I ran PBEsol calculations in the unnamed plane-wave code for 13 crystals that contain copper, and the table below gives the elastic constant C44 and shear modulus that came out of them.

| crystal | structure | C44 (GPa) | shear modulus (GPa) |
|---|---|---|---|
| TiAlCoCu | P4mm | 102.07 | 71.4 |
| Zn2CdCu | P4/mmm | 40.07 | 25.1 |
| Ni5CuSn6 | P-3m1 | 80.87 | 50.2 |
| V7Cu | I4/mmm | 41.57 | 53.3 |
| Cu2AgRu | I-4m2 | 78.81 | 38.1 |
| Al5Cu | I4/mcm | 42.55 | 39.1 |
| AlCuPt2 | I-4m2 | 41.09 | 44.8 |
| Ni7Cu | Fm-3m | 142.91 | 98.0 |
| Al2CuAgS4 | I-4 | 36.49 | 28.0 |
| Mn6AlCuC2 | P4/mmm | 83.70 | 114.4 |
| Al2CuAgTe4 | I-42m | 27.38 | 20.5 |
| Cu7Rh | Fm-3m | 92.31 | 58.2 |
| Ti2Al2Cu2PdPt | P-4m2 | 97.19 | 45.7 |

The highest shear modulus belongs to Mn6AlCuC2 and the lowest shear modulus belongs to Al2CuAgTe4, with values of 114.4 GPa and 20.5 GPa. The elastic constant C44 follows the shear modulus fairly well, in the sense that crystals whose shear modulus is higher mostly have a higher elastic constant C44 too. Not every pair fits, though. V7Cu has a shear modulus of 53.3 GPa and Cu2AgRu one of 38.1 GPa, so V7Cu is the one with the higher shear modulus, and still its elastic constant C44 of 41.57 GPa is lower than the 78.81 GPa of Cu2AgRu. The same happens with Mn6AlCuC2 and TiAlCoCu. At 114.4 GPa, Mn6AlCuC2 has a higher shear modulus than TiAlCoCu (71.4 GPa), but its elastic constant C44 (83.70 GPa) is still lower than that of TiAlCoCu (102.07 GPa).